This brief covers 9 crystals of space group P6_3/mmc. Their volume per atom, bulk modulus and elastic constant C44, as listed in the table, were calculated with PET-OMat-S in UPET 0.3.1.

```
crystal  volume per atom (Å³)  bulk modulus (GPa)  C44 (GPa)
CaLi2                    27.7                13.0        3.0
RbBiTe2                  40.0                24.1       13.8
Li3Sb                    19.8                28.0       16.0
Li3As                    16.1                34.9       21.4
Li3P                     14.6                39.9       24.9
CeIrAs                   20.6               124.7       29.6
Hf4GaN3                  13.6               189.6      132.0
ScMoC2                   11.1               219.9      133.8
RuWN2                    10.2               284.3       27.3
```

In general, the bulk modulus is higher where the elastic constant C44 is higher, although the trend is not strict. The tendency does not hold for Hf4GaN3 and RuWN2. Although Hf4GaN3 has a higher elastic constant C44 (132.0 GPa, against 27.3 GPa for RuWN2), its bulk modulus of 189.6 GPa is lower than the 284.3 GPa of RuWN2. A mean elastic constant C44 of 16.3 GPa is found for the 4 entries that contain lithium, as against 67.3 GPa for the others. The elastic constant C44 decreases monotonically along the series Li3P 24.9 GPa, Li3As 21.4 GPa, Li3Sb 16.0 GPa, in which only one element changes down its group.